The table lists the mean nearest-neighbour distance and effective hole mass of 6 crystals of three elements, as calculated at the WC level with SIESTA. Unlike the other quantities, the mean atomic mass follows from the composition alone and was not obtained from the calculations.

```
crystal	mean nearest-neighbour distance (Å)	hole mass (mₑ)	mean atomic mass (u)
Al3InP4 (R3m)	2.39	0.3	40
MgZnS2 (P3m1)	2.37	0.5	38
KTlO (C2/m)	2.47	1.5	86
Ti3Se2O4 (C2)	1.93	1.5	41
BaClF (P4/nmm)	2.81	1.5	64
Mg2Cd3Te5 (R3m)	2.81	0.3	102
```

The mean atomic mass and the mean nearest-neighbour distance are found to rise together in most cases. A departure from this tendency is seen for KTlO and BaClF. Although the mean atomic mass of KTlO (86 u) is higher than that of BaClF (64 u), its mean nearest-neighbour distance is smaller, at 2.47 Å against 2.81 Å.